**Table of formation energy, density and mean nearest-neighbour distance for crystals of space group C222**

This table contains calculated values of the formation energy, density and mean nearest-neighbour distance for 12 crystals of space group C222. The calculations were made with PET-MAD-S 1.6 in UPET 0.3.1. Unlike the other values, the mean atomic mass is obtained from the formula alone.

```
crystal      formation energy (eV/atom)  density (g/cm³)  mean nearest-neighbour distance (Å)  mean atomic mass (u)
SiGeSn2                            0.38              6.2                                 2.79                    85
CuAgSn8                            0.14              7.5                                 2.79                   112
In8CuAu                           -0.09              8.2                                 2.75                   118
Nb2WGe6                           -0.17              9.4                                 2.65                    89
Ti2WGe6                           -0.22              8.6                                 2.63                    79
RbKMg4As2S2                       -1.00              2.4                                 2.58                    44
Ca2AuPd3Si4                       -0.75              6.7                                 2.57                    71
TiNbSi3Ge                         -0.49              5.6                                 2.56                    50
NbW2Si6                           -0.33              8.5                                 2.55                    70
Ti2MoSi6                          -0.49              4.9                                 2.53                    40
Zr2HfNbS8                         -1.54              4.3                                 2.49                    59
Ba2YTaF12                         -4.08              5.2                                 2.14                    48
```

Crystals with a higher formation energy tend to have a larger mean nearest-neighbour distance as well. NbW2Si6 does not follow this tendency. Compared with RbKMg4As2S2, it has the higher formation energy (-0.33 eV/atom against -1.00 eV/atom), but the smaller mean nearest-neighbour distance (2.55 Å against 2.58 Å). The highest formation energy in the table is found for SiGeSn2 (0.38 eV/atom), the lowest for Ba2YTaF12 (-4.08 eV/atom).